# Results of a calculation of formation energy and minimum direct gap for crystals that contain tellurium

For this numerical experiment the formation energy and minimum direct gap of 15 crystals that contain tellurium were calculated with rev-vdW-DF2, using Quantum ESPRESSO 7.5, and the results are collected in the following table. Unlike the other columns, the mean atomic mass was not calculated but derived from the formula of each crystal.

| crystal | structure | mean atomic mass (u) | formation energy (eV/atom) | minimum direct gap (eV) |
|---|---|---|---|---|
| GeBi4Te6S | P-3m1 | 142.18 | -0.251 | 0.39 |
| SnBi2Sb2Te7 | P3m1 | 139.45 | -0.199 | 0.16 |
| W4Te7S | Pm | 138.38 | -0.146 | 0.73 |
| W2Mo2Te7Se | Pm | 127.65 | -0.184 | 0.79 |
| W2Mo2Te7S | Cm | 123.74 | -0.212 | 0.76 |
| W3MoTe4Se4 | Pm | 122.81 | -0.314 | 0.90 |
| W2TeSe3 | Pmn2_1 | 122.03 | -0.405 | 1.00 |
| WMo3Te6Se2 | Pm | 116.27 | -0.277 | 0.81 |
| WMo3Te6Se2 | Cm | 116.27 | -0.300 | 0.94 |
| WTeS | Pm | 114.50 | -0.456 | 0.74 |
| GeAs4Te6S | P-3m1 | 97.50 | -0.047 | 0.38 |
| Mo2TeSe3 | Imm2 | 92.74 | -0.553 | 0.91 |
| WMoTeS3 | P3m1 | 83.93 | -0.757 | 1.18 |
| P2Te2Se | R-3m | 79.22 | 0.093 | 0.43 |
| Ge8TeSe4S3 | Pm | 70.04 | -0.271 | 0.74 |

Of all the crystals listed, WMoTeS3 shows the largest minimum direct gap (1.18 eV) and SnBi2Sb2Te7 the smallest (0.16 eV). A general tendency emerges from the data, in that a lower formation energy is usually found in crystals with a larger minimum direct gap. Not all crystals follow the trend, as WMo3Te6Se2 (Pm) and WTeS show. The minimum direct gap is larger for WMo3Te6Se2 (Pm) (0.81 eV versus 0.74 eV), but the formation energy of WMo3Te6Se2 (Pm), -0.277 eV/atom, is higher than that of WTeS, -0.456 eV/atom. Another exception is found when W2Mo2Te7Se is compared with GeBi4Te6S. With 0.79 eV against 0.39 eV, W2Mo2Te7Se has the larger minimum direct gap of the two, yet its formation energy is higher, namely -0.184 eV/atom as opposed to -0.251 eV/atom for GeBi4Te6S. For the 9 crystals that contain tungsten, the mean minimum direct gap is 0.87 eV, and for all other crystals in the table it is 0.50 eV.